For 8 crystals of four elements, we calculated the Fermi velocity and density of states near the Fermi level with PBE in CP2K 2026.2, and the results are listed in the table. The crystal structures were relaxed beforehand with a different method, r2SCAN. Do not confuse the mean atomic mass with the calculated values. It is taken from the formula.

```
crystal   structure  mean atomic mass (u)  mean Fermi velocity (×10⁵ m/s)  DOS within 0.2 eV of the Fermi level (states/eV per atom)
HfTiCN          R3m                    63                           6.426                                                       0.31
ZrHfCN          R3m                    74                           8.458                                                       0.24
HfTiAsC        P3m1                    78                           2.624                                                       0.74
HfTaCN          R3m                    96                           7.679                                                       0.29
TaAlRhRu       P4mm                   103                           4.376                                                       0.59
AgAuSeS         R3m                   104                           4.541                                                       0.83
TiAgRuW        P4mm                   110                           3.426                                                       0.56
TiTaZnPt       P4mm                   122                           3.529                                                       0.97
```

As a rule, the crystals with a higher density of states near the Fermi level have a lower Fermi velocity, though the rule is not strict. The tendency does not hold everywhere. Take AgAuSeS and TiAgRuW: AgAuSeS has the higher density of states near the Fermi level, 0.83 states/eV per atom against 0.56 states/eV per atom, but its Fermi velocity of 4.541 ×10⁵ m/s is higher than the 3.426 ×10⁵ m/s of TiAgRuW.

If we split the table, the 3 crystals that contain nitrogen average 0.28 states/eV per atom in density of states near the Fermi level, and the rest average 0.74 states/eV per atom. If we sort the table by density of states near the Fermi level, TiTaZnPt comes out on top with 0.97 states/eV per atom and ZrHfCN at the bottom with 0.24 states/eV per atom.

Not every crystal in this list is necessarily one that can be made. Calculations like these do not decide that, and some of the crystals exist only on paper.